Listed below are the formation energy, lattice parameter a and minimum direct gap of 8 crystals of space group Pmm2, each computed at the PBE+D3 level with CP2K.

| crystal | formation energy (eV/atom) | a (Å) | minimum direct gap (eV) |
|---|---|---|---|
| Al3InSb2As2 | -0.259 | 4.273 | 0.392 |
| AlGaSbP | -0.306 | 4.128 | 0.397 |
| Al2In4As3P3 | -0.353 | 4.149 | 0.559 |
| Al4SbAsP2 | -0.456 | 4.039 | 0.736 |
| Al2B2AsN3 | -0.411 | 3.021 | 1.146 |
| ZnSn3O4 | -1.155 | 3.856 | 1.804 |
| KNaAgI3 | -1.187 | 4.500 | 2.254 |
| KLiAgI3 | -1.214 | 4.425 | 2.455 |

When the crystals were compared pairwise, the one with the larger minimum direct gap usually had the lower formation energy. An exception was Al2B2AsN3, whose minimum direct gap of 1.146 eV exceeded the 0.736 eV of Al4SbAsP2, while its formation energy of -0.411 eV/atom was higher than the -0.456 eV/atom of Al4SbAsP2. The minimum direct gap was largest for KLiAgI3 (2.455 eV) and smallest for Al3InSb2As2 (0.392 eV). The 5 crystals that contain aluminium had a mean minimum direct gap of 0.646 eV, compared with 2.171 eV for the remainder.